## Calculated densities for crystals of space group P-4m2

The densities given here for 9 crystals of space group P-4m2 are results of LDA calculations carried out with VASP. The mean atomic mass column follows directly from the formula, not from the calculations.

```
crystal  density (g/cm³)  mean atomic mass (u)
GaAlAs2              4.6                    62
ZnGeAs2              5.5                    72
CdGeAs2              5.7                    84
CdSiN2               6.1                    42
TlAgS2               6.5                    94
ZnSn2N2              6.5                    66
HgCdSe2              7.0                   118
La3In                7.5                   133
Ta2H                16.1                   121
```

Crystals with a higher density tend to have a higher mean atomic mass as well. An exception is CdSiN2: its density is higher than that of ZnGeAs2 (6.1 g/cm³ against 5.5 g/cm³), yet its mean atomic mass is lower (42 u against 72 u). ZnGeAs2 is less dense than CdSiN2 even though its atoms are heavier. This is explained by the volume per atom, which is 21.8 Å³ for ZnGeAs2 and 11.5 Å³ for CdSiN2. Averaged over the 3 crystals that contain arsenic, the density is 5.3 g/cm³. Over the other crystals it is 8.3 g/cm³.

With LDA, volumes are usually obtained slightly too small, so the densities come out slightly too high.